We consider here 13 arsenic vacancies, whose outward shift of the neighbours and defect formation energy were computed with MACE-MPA-0 in MACE and are listed in the table that follows.

| crystal | crystal structure | defect | mean outward shift of neighbours (Å) | defect formation energy (eV) |
|---|---|---|---|---|
| CaBe2As2 | P-3m1 | As vacancy, cell of 44 atoms | 0.278 | 3.5 |
| Al4SbAs2P | R3m | As vacancy (site 1 of 2), cell of 31 atoms | −0.402 | 3.3 |
| NaSrAs | P-62m | As vacancy (next to 6 Na and 3 Sr), cell of 26 atoms | 0.023 | 3.2 |
| Al4AsP3 | R3m | As vacancy, cell of 31 atoms | −0.334 | 3.2 |
| Al2SbAs | P3m1 | As vacancy (site 2 of 3), cell of 47 atoms | −0.489 | 3.1 |
| NaMnAs | P4/nmm | As vacancy, cell of 23 atoms | −0.046 | 2.9 |
| In7As5P2 | R3m | As vacancy (site 2 of 5), cell of 41 atoms | −0.483 | 2.0 |
| In4As3P | P3m1 | As vacancy (site 2 of 3), cell of 31 atoms | −0.445 | 2.0 |
| Mg2AsBr | R3m | As vacancy, cell of 27 atoms | −0.183 | 1.9 |
| Ga4SbAs3 | R3m | As vacancy (site 1 of 3), cell of 31 atoms | −0.558 | 1.9 |
| In4Sb2AsP | R3m | As vacancy, cell of 31 atoms | −0.474 | 1.4 |
| In6Sb2As3P | P3m1 | As vacancy (site 1 of 3), cell of 35 atoms | 0.233 | 0.5 |
| AlIn2AsP2 | P-3m1 | As vacancy, cell of 23 atoms | 0.068 | 0.1 |

At 3.5 eV, the defect formation energy of the As vacancy in CaBe2As2 is the highest in the table, whereas that of the As vacancy in AlIn2AsP2, at 0.1 eV, is the lowest. One looks in vain here for a systematic link between the outward shift of the neighbours and the defect formation energy. Averaged over the 5 crystals that contain indium, the defect formation energy is 1.2 eV, compared with 2.9 eV for the others.

The defect energies apply to neutral defects, atoms being exchanged with the pure elements.